Calculated lattice parameter a, formation energy and lattice parameter b of crystals of space group I2_12_12_1 that contain sulfur

Calculations with PBEsol in VASP 6.6.1 have given us the lattice parameter a, formation energy and lattice parameter b of 15 crystals of space group I2_12_12_1 that contain sulfur, which are set out in the table below.

| crystal | a (Å) | formation energy (eV/atom) | b (Å) |
|---|---|---|---|
| NaInTeS | 6.6464 | -0.679 | 7.0123 |
| Na2MgSeS | 6.3151 | -1.077 | 6.3296 |
| InAgTeS | 6.0159 | -0.296 | 6.1918 |
| GaAgTeS | 5.7789 | -0.337 | 6.1460 |
| AlAgTeS | 5.8268 | -0.487 | 6.1309 |
| InAuTeS | 6.0029 | -0.195 | 6.0688 |
| InAgSeS | 5.8589 | -0.398 | 5.9806 |
| AlAuTeS | 5.8542 | -0.367 | 5.9386 |
| InCuTeS | 5.8114 | -0.324 | 5.8601 |
| GeSeS | 5.5857 | -0.276 | 5.7964 |
| SiSeS | 5.5453 | -0.529 | 5.7452 |
| MgZnSeS | 5.6541 | -1.009 | 5.6734 |
| Zn2SeS | 5.4980 | -0.734 | 5.4984 |
| AlCuSeS | 5.4000 | -0.714 | 5.4065 |
| CuBSeS | 4.9816 | -0.269 | 5.2049 |

Looking across the table, the lattice parameter b and the lattice parameter a mostly move together, so that a larger lattice parameter b usually comes with a larger lattice parameter a. The comparison between GaAgTeS and InAgSeS runs the other way. Although the lattice parameter b of GaAgTeS is larger, at 6.1460 Å against 5.9806 Å, its lattice parameter a is smaller, at 5.7789 Å against 5.8589 Å. For the series AlAgTeS 5.8268 Å, GaAgTeS 5.7789 Å, InAgTeS 6.0159 Å, in which one element is exchanged for heavier members of its group, the lattice parameter a changes direction along the way. It should be kept in mind that these calculations say nothing about whether every crystal listed can be synthesised, and some are known only from theory.